### Computed net spin moments per atom for crystals of four elements

For 16 crystals of four elements, the net spin moments per atom given here were obtained from LAK calculations carried out with VASP 6.6.1. The calculations start from structures that had already been relaxed with PBE. The mean atomic mass listed in the table is not a result of the calculations but follows directly from the chemical formula.

| crystal | structure | net moment per atom (μB) | mean atomic mass (u) |
|---|---|---|---|
| Li2V3MnO8 | R3m | 0.57 | 25 |
| Y2NiSiO6 | P4/mmm | 0.19 | 36 |
| La2AlFeO6 | P4/mmm | 0.24 | 46 |
| Mn3GaFe3Si | R3m | 1.85 | 54 |
| CrGaFeCu | P4mm | 0.00 | 60 |
| MgMn6Ga3As3 | P-6m2 | 1.16 | 61 |
| Fe6Co4NiPd | I4/mmm | 2.18 | 61 |
| ScFeBi2O6 | R3 | 0.50 | 61 |
| MnFe2Ni8Pd | P4mm | 1.37 | 62 |
| MnFeNi5Pd | Amm2 | 1.37 | 64 |
| Ba2SrIrO6 | Fm-3m | 0.30 | 65 |
| MnCdPb2O4 | P4/mmm | 0.00 | 81 |
| Cs2Fe2I3Cl3 | Cm | 0.80 | 86 |
| Cs2Cu2I3Cl3 | Cm | 0.17 | 88 |
| Fe4NiPtIr2 | C2/m | 1.87 | 108 |
| MnFePdPt5 | Amm2 | 1.26 | 149 |

MnFeNi5Pd and Ba2SrIrO6 nearly match in mean atomic mass, at 64 u and 65 u, but not in net spin moment per atom, where they give 1.37 μB and 0.30 μB. The mean atomic mass and the net spin moment per atom show no clear relation to each other in this table. Averaged over the 4 entries that contain palladium, the net spin moment per atom is 1.55 μB, compared with 0.64 μB for the rest.

These results say nothing about whether each of the crystals can be made, and several exist only on paper.